## Maximum shift of a host atom, outward shift of the neighbours and defect formation energy for a set of point defects in crystals that contain nickel

This entry collects calculated values of the maximum shift of a host atom, outward shift of the neighbours and defect formation energy for 12 point defects in crystals that contain nickel. All calculations were carried out in UPET at the PET-OMat-S level.

| crystal | crystal structure | defect | max. shift of a host atom (Å) | mean outward shift of neighbours (Å) | defect formation energy (eV) |
|---|---|---|---|---|---|
| Ni6SiGe | P4/mmm | Ni-on-Ge antisite, cell of 32 atoms | 0.0 | -0.01 | 1.5 |
| Al3CoNiIr | P4mm | Ni vacancy, cell of 23 atoms | 0.1 | -0.02 | 1.3 |
| YNiSb | half-Heusler | Sb vacancy, cell of 23 atoms | 0.1 | 0.13 | 4.4 |
| Ni2RuSi6 | Immm | Si-on-Ni antisite, cell of 36 atoms | 0.2 | 0.13 | 2.5 |
| Al2NiAgRu | I4mm | Al-on-Ag antisite, cell of 25 atoms | 0.1 | -0.04 | -1.8 |
| LaMgNi4 | F-43m | Mg-on-Ni antisite, cell of 24 atoms | 0.1 | 0.05 | 0.6 |
| HfCoNiSi2 | I-4m2 | Ni-on-Co antisite, cell of 25 atoms | 0.0 | 0.02 | -0.1 |
| CoNi9Pd2 | P4/mmm | Ni vacancy (site 2 of 4), cell of 47 atoms | 0.1 | -0.02 | 1.2 |
| Al4Ni | I4/m | Al-on-Ni antisite, cell of 30 atoms | 0.1 | 0.06 | 1.2 |
| Ti2Ni | antifluorite | Ni vacancy, cell of 23 atoms | 0.1 | -0.13 | 2.0 |
| Al2Ni3Cu3 | P-4m2 | Cu vacancy (next to 4 Al, 2 Cu and 6 Ni), cell of 31 atoms | 0.0 | -0.03 | 1.2 |
| MnCo4Ni3 | P-4m2 | Mn vacancy, cell of 31 atoms | 0.1 | -0.06 | 2.0 |

For this set of crystals, knowing the outward shift of the neighbours gives little indication of the maximum shift of a host atom. Only neutral defects are treated, and the energies assume that atoms are exchanged with the pure elements.